The table below lists the density, mean nearest-neighbour distance and band gap of 15 crystals of space group Fm-3m, all calculated with AM05 in SIESTA 5.4.2.

| crystal | density (g/cm³) | mean nearest-neighbour distance (Å) | band gap (eV) |
|---|---|---|---|
| CsRbCd2Br6 | 4.48 | 3.0044 | 0.529 |
| AlAg3 | 8.87 | 2.7724 | 0.000 |
| Cs2PtBr6 | 5.21 | 2.7656 | 1.209 |
| Li3Ag | 3.28 | 2.7654 | 0.000 |
| K2PtBr6 | 4.45 | 2.7432 | 0.988 |
| Sr2CrFeSe6 | 5.42 | 2.6301 | 0.000 |
| Ca6SiSnO2 | 3.28 | 2.5641 | 0.000 |
| KCr2TlF6 | 5.31 | 2.2537 | 0.000 |
| NaLaZr2O6 | 5.26 | 2.2264 | 2.546 |
| Ba2TiSnO6 | 6.62 | 2.1674 | 2.650 |
| K2TaSbO6 | 6.17 | 2.1547 | 1.908 |
| RbLiTa2O6 | 7.26 | 2.1537 | 2.057 |
| BaSrTi2O6 | 5.63 | 2.1368 | 1.767 |
| Cs2CrF6 | 4.00 | 2.1338 | 0.000 |
| NaSbF6 | 2.87 | 1.9731 | 4.441 |

The density and the band gap seem to vary independently in this set of crystals, with no clear pattern linking them. Of all the crystals in the table, AlAg3 has the highest density, at 8.87 g/cm³, and NaSbF6 the lowest density, at 2.87 g/cm³. A word of caution: calculations like these say nothing about whether every crystal here can be made, and some of them are known only on paper.